The following 10 crystals of space group P6/mmm were calculated with PET-OMat-S in UPET 0.3.1, and the table gives their formation energy, volume per atom and density. The mean atomic mass is not a calculated quantity. It follows directly from the chemical formula.

| crystal | formation energy (eV/atom) | volume per atom (Å³) | mean atomic mass (u) | density (g/cm³) |
|---|---|---|---|---|
| YZn3C2 | 0.63 | 13.178 | 51.51 | 6.49 |
| CrP2 | 0.46 | 13.293 | 37.98 | 4.74 |
| BaRu2 | 0.44 | 26.072 | 113.16 | 7.21 |
| Si2Sn | 0.41 | 20.588 | 58.29 | 4.70 |
| YIn3Si2 | 0.17 | 24.168 | 81.59 | 5.61 |
| AlB2 | -0.03 | 8.557 | 16.20 | 3.14 |
| CaCu5 | -0.13 | 15.133 | 59.63 | 6.54 |
| Mg2WB6 | -0.18 | 9.265 | 33.03 | 5.92 |
| Li2Pd | -0.38 | 14.031 | 40.10 | 4.75 |
| YPt5 | -0.70 | 18.375 | 177.38 | 16.03 |

BaRu2 has the largest volume per atom in this set (26.072 Å³). The smallest value is that of AlB2 (8.557 Å³). There is a tendency for the mean atomic mass to be higher in crystals whose volume per atom is larger, with some exceptions. The tendency does not hold for YIn3Si2 compared with YPt5. With a larger volume per atom (24.168 Å³, against 18.375 Å³ for YPt5), YIn3Si2 has a lower mean atomic mass, 81.59 u against 177.38 u.